This table holds electron affinity and band gap of 8 sheets that contain sulfur, all worked out by calculation in VASP 6.6.1 with PBE+rVV10L. The structures had been relaxed beforehand with PBE+D3(BJ).

```
crystal,form,electron affinity (eV),band gap (eV)
Ti2SeS3,single layer,5.87,0.383
ZrHfS4,2 layers,5.33,1.022
ZrS2,single layer,5.32,1.077
ZrHf2S6,2 layers,5.30,1.057
BiSbS3,single layer,4.89,1.274
WS3,single layer,4.68,1.142
WMoS4,single layer,4.02,1.797
GaS,2 layers,3.93,2.066
```

At the top of the range in electron affinity stands Ti2SeS3, with 5.87 eV. At the bottom stands GaS, with 3.93 eV. As a rule, though with exceptions, a crystal with a larger electron affinity here has a smaller band gap. One exception: ZrS2 has a larger electron affinity than ZrHf2S6, 5.32 eV against 5.30 eV, but a larger band gap, 1.077 eV against 1.057 eV. Taking the 3 crystals that contain zirconium, the electron affinity averages 5.32 eV, against 4.68 eV for the remainder.